In this exercise we work with 8 crystals that contain selenium, whose band gaps were computed at the HSE06 level in VASP. The crystal structures used here had previously been relaxed with r2SCAN+D3(BJ). Only the mean atomic mass was obtained without calculation, simply from the formula.

| crystal | structure | mean atomic mass (u) | band gap (eV) |
|---|---|---|---|
| Sb2Te2Se | R3m | 116 | 0.6 |
| In2TeSe | P-6m2 | 109 | 0.7 |
| Sb8Se9 | R-3m | 99 | 0.0 |
| WSeS | P-6m2 | 98 | 1.2 |
| Ga2TeSe | P-6m2 | 87 | 0.9 |
| Sb4Se3S3 | P2_1/m | 82 | 1.4 |
| ScSbSe3 | R3m | 81 | 1.3 |
| Al2TeSe | P-6m2 | 65 | 1.5 |

As a rule, though not without exceptions, a higher mean atomic mass goes with a smaller band gap in this table. Compare Sb2Te2Se with Sb8Se9. With 116 u against 99 u, Sb2Te2Se has the higher mean atomic mass, and still its band gap is larger: 0.6 eV against 0.0 eV.